# Computed band gaps of crystals that contain aluminium

We calculate the band gaps of 9 crystals that contain aluminium with HSE06@PBE, using GPAW, and collect the results in the table below. The crystal structures stem from an earlier relaxation with PBE. We compute the mean atomic mass from the formula rather than from the simulations.

```
crystal       structure  band gap (eV)  mean atomic mass (u)
AlGa3InAs5           Cm           0.81                  72.6
Zn2Al3GaO8         R-3m           5.18                  29.2
Al5GaP6            Pmm2           2.32                  32.5
NbAlO4            P-4m2           4.24                  30.6
Al3BiO6              Cm           2.56                  38.6
AlGaBi2O6           R-3           3.79                  61.1
Al2Ga3SbAs3P         Cm           1.14                  64.1
AlGa2SbP2         I-4m2           1.14                  58.4
Al3BAs4              Cm           0.94                  48.9
```

Zn2Al3GaO8 has the largest band gap in the table (5.18 eV), and AlGa3InAs5 has the smallest band gap (0.81 eV). Sorting by band gap, we find that the mean atomic mass mostly falls as the band gap rises.

A case that does not fit is the comparison of AlGaBi2O6 (band gap 3.79 eV, mean atomic mass 61.1 u) with Al5GaP6 (band gap 2.32 eV, mean atomic mass 32.5 u), where the larger band gap is accompanied by a higher mean atomic mass. Averaging over the 4 crystals that contain oxygen, we obtain a band gap of 3.94 eV. The remaining crystals average 1.27 eV.